## Band gap and ionisation energy of films with (100) faces

This table holds band gap and ionisation energy for 8 films with (100) faces, all calculated in SIESTA 5.4.2 at the revPBE level. The crystal structures used here had been relaxed with PBE.

```
crystal	crystal structure	film	band gap (eV)	ionisation energy (eV)
SrZrTiPbO6(100)	I-4	11.4 Å	2.57	5.55
TiWO5(100)	Pmn2_1	3.8 Å	2.66	6.68
Zn2CdSeS2(100)	Imm2	4.0 Å	2.76	5.64
HfO2(100)	P4_2/nmc	9.0 Å	3.27	4.79
YSc4N5(100)	C2/m	18.8 Å	0.33	3.29
TaVO5(100)	Pmn2_1	7.5 Å	1.96	6.50
SiGeN2O(100)	P2_1	9.7 Å	2.85	6.59
SiGeO4(100)	Cmmm	9.2 Å	2.24	7.59
```

Ionisation energy and band gap show no clear relation in this table. HfO2(100) has the largest band gap, 3.27 eV. YSc4N5(100) has the smallest, 0.33 eV.